**Change in volume per atom, distance to the site's neighbours, gap between filled and empty levels and substitution energy calculated for zinc-doped crystals that contain germanium**

Using the unnamed code, the change in volume per atom, distance to the site's neighbours, gap between filled and empty levels and substitution energy of the 7 zinc-doped crystals that contain germanium collected in this table were computed with r2SCAN+rVV10.

| crystal | crystal structure | defect | change in volume (%) | mean distance to neighbours (Å) | gap between filled and empty levels (eV) | substitution energy (eV) |
|---|---|---|---|---|---|---|
| GeSb2Te4 | R3m | Zn-doped, cell of 28 atoms | 0.18 | 2.60 | 0.51 | −0.592 |
| GeSe | Pnma | Zn-doped, cell of 32 atoms | 0.83 | 2.37 | 1.15 | −0.428 |
| CdGeAs2 | I-42d | Zn-doped, cell of 40 atoms | −1.09 | 2.48 | 0.20 | −0.209 |
| Al6Ge5 | R-3c | Zn-doped, cell of 44 atoms | −0.22 | 2.59 | 0.00 | 0.416 |
| CdGeP2 | I-42d | Zn-doped, cell of 32 atoms | −0.08 | 2.34 | 0.00 | 1.220 |
| Ge | P4_32_12 | Zn-doped, cell of 48 atoms | 0.08 | 2.49 | 0.00 | 1.393 |
| GeO2 | P3_121 | Zn-doped, cell of 27 atoms | 0.52 | 1.87 | 0.48 | 5.614 |

In most cases, a larger gap between filled and empty levels goes together with a larger change in volume per atom. Compared with Zn-doped CdGeP2, Zn-doped CdGeAs2 has a larger gap between filled and empty levels (0.20 eV vs. 0.00 eV) and still a smaller change in volume per atom (−1.09 % vs. −0.08 %), contrary to the trend.

For each defect, the energy refers to a neutral defect and to atoms exchanged with the pure elements.